### The maximum zone-centre phonon frequency without LO shift and density of states near the Fermi level of crystals that contain platinum

We calculated the maximum zone-centre phonon frequency without LO shift and density of states near the Fermi level of 11 crystals that contain platinum. The calculations used HISS and were run in the unnamed code. The calculations do not give the mean atomic mass. It is derived from the formula of each crystal.

```
crystal    structure  max. phonon at Γ, no LO shift (cm⁻¹)  DOS within 0.2 eV of the Fermi level (states/eV per atom)  mean atomic mass (u)
PtRu2           Immm                                   215                                                        0.5                132.41
Au2Pt           Immm                                   139                                                        0.3                196.34
CoPtO2          R-3m                                   813                                                        0.1                 71.50
Pt4SiGe       P4/mmm                                   389                                                        0.2                146.84
Pt3Re         I4/mmm                                   204                                                        0.5                192.86
NiPt       CsCl type                                   235                                                        0.9                126.89
PtRh2           Immm                                   187                                                        1.0                133.63
PtMo            Pmma                                   239                                                        0.3                145.52
Al2PtIr      Heusler                                   328                                                        0.5                110.32
AgPt3     Cu3Au type                                   209                                                        0.6                173.28
Nb2PtSi2        Immm                                   530                                                        0.3                 87.41
```

CoPtO2 has the highest maximum zone-centre phonon frequency without LO shift in the table, 813 cm⁻¹. Au2Pt has the lowest, 139 cm⁻¹. Crystals with a higher maximum zone-centre phonon frequency without LO shift mostly have a lower mean atomic mass. Compare Pt4SiGe with PtRu2. The maximum zone-centre phonon frequency without LO shift is 389 cm⁻¹ for Pt4SiGe and 215 cm⁻¹ for PtRu2. The mean atomic mass is 146.84 u for Pt4SiGe and 132.41 u for PtRu2, so it is higher for the crystal with the higher maximum zone-centre phonon frequency without LO shift.